Using UPET 0.3.1, we computed the mean nearest-neighbour distance and maximum zone-centre phonon frequency without LO shift of 18 crystals of four elements at the PET-MAD-S 1.6 level. The results are listed in the table.

```json
[
  {"crystal": "Cd2Sn2Te3Se (C2/m)", "mean nearest-neighbour distance (Å)": 2.999, "max. phonon at Γ, no LO shift (cm⁻¹)": 125.96},
  {"crystal": "Sr2Ag2PbAs (P-6m2)", "mean nearest-neighbour distance (Å)": 2.943, "max. phonon at Γ, no LO shift (cm⁻¹)": 164.96},
  {"crystal": "CsKCa2Sb2 (Pmmm)", "mean nearest-neighbour distance (Å)": 3.352, "max. phonon at Γ, no LO shift (cm⁻¹)": 180.13},
  {"crystal": "La4MgHgSe8 (I-4)", "mean nearest-neighbour distance (Å)": 2.841, "max. phonon at Γ, no LO shift (cm⁻¹)": 202.84},
  {"crystal": "SrCaPI (P4/mmm)", "mean nearest-neighbour distance (Å)": 3.073, "max. phonon at Γ, no LO shift (cm⁻¹)": 210.95},
  {"crystal": "HgPb2SeS2 (P3m1)", "mean nearest-neighbour distance (Å)": 2.911, "max. phonon at Γ, no LO shift (cm⁻¹)": 223.03},
  {"crystal": "Zn3Cd3SeS5 (Pmm2)", "mean nearest-neighbour distance (Å)": 2.570, "max. phonon at Γ, no LO shift (cm⁻¹)": 282.36},
  {"crystal": "Na4NbSbAs4 (I222)", "mean nearest-neighbour distance (Å)": 2.686, "max. phonon at Γ, no LO shift (cm⁻¹)": 289.22},
  {"crystal": "AlGa3Sb2As2 (Cm)", "mean nearest-neighbour distance (Å)": 2.514, "max. phonon at Γ, no LO shift (cm⁻¹)": 354.82},
  {"crystal": "Ba2ZnWS6 (Fm-3m)", "mean nearest-neighbour distance (Å)": 2.595, "max. phonon at Γ, no LO shift (cm⁻¹)": 459.54},
  {"crystal": "La3Sc3Hg2C2 (P-4m2)", "mean nearest-neighbour distance (Å)": 2.567, "max. phonon at Γ, no LO shift (cm⁻¹)": 482.14},
  {"crystal": "TaNb3As2N2 (Cm)", "mean nearest-neighbour distance (Å)": 2.348, "max. phonon at Γ, no LO shift (cm⁻¹)": 494.28},
  {"crystal": "GaInBSb3 (Imm2)", "mean nearest-neighbour distance (Å)": 2.533, "max. phonon at Γ, no LO shift (cm⁻¹)": 495.01},
  {"crystal": "Y2ScInN4 (P2/m)", "mean nearest-neighbour distance (Å)": 2.342, "max. phonon at Γ, no LO shift (cm⁻¹)": 576.53},
  {"crystal": "ScAg3Cl4F2 (I4/mmm)", "mean nearest-neighbour distance (Å)": 2.323, "max. phonon at Γ, no LO shift (cm⁻¹)": 582.28},
  {"crystal": "Ba2GePbF12 (C2/m)", "mean nearest-neighbour distance (Å)": 2.042, "max. phonon at Γ, no LO shift (cm⁻¹)": 628.00},
  {"crystal": "Y2Sc2Al3N7 (R-3m)", "mean nearest-neighbour distance (Å)": 2.189, "max. phonon at Γ, no LO shift (cm⁻¹)": 723.03},
  {"crystal": "VInSi2O8 (I-4m2)", "mean nearest-neighbour distance (Å)": 1.695, "max. phonon at Γ, no LO shift (cm⁻¹)": 1073.81}
]
```

With a maximum zone-centre phonon frequency without LO shift of 1073.81 cm⁻¹, VInSi2O8 stands at the upper end of the range, while Cd2Sn2Te3Se, at 125.96 cm⁻¹, marks the lower end. In general, the maximum zone-centre phonon frequency without LO shift decreases as the mean nearest-neighbour distance increases, so that a larger mean nearest-neighbour distance mostly goes with a lower maximum zone-centre phonon frequency without LO shift.

Comparing CsKCa2Sb2 and Cd2Sn2Te3Se shows a deviation from this behaviour, since CsKCa2Sb2 combines a larger mean nearest-neighbour distance (3.352 Å against 2.999 Å) with a maximum zone-centre phonon frequency without LO shift that is higher (180.13 cm⁻¹ against 125.96 cm⁻¹). The 3 crystals that contain indium have a mean maximum zone-centre phonon frequency without LO shift of 715.12 cm⁻¹, compared with 360.24 cm⁻¹ for the remaining crystals.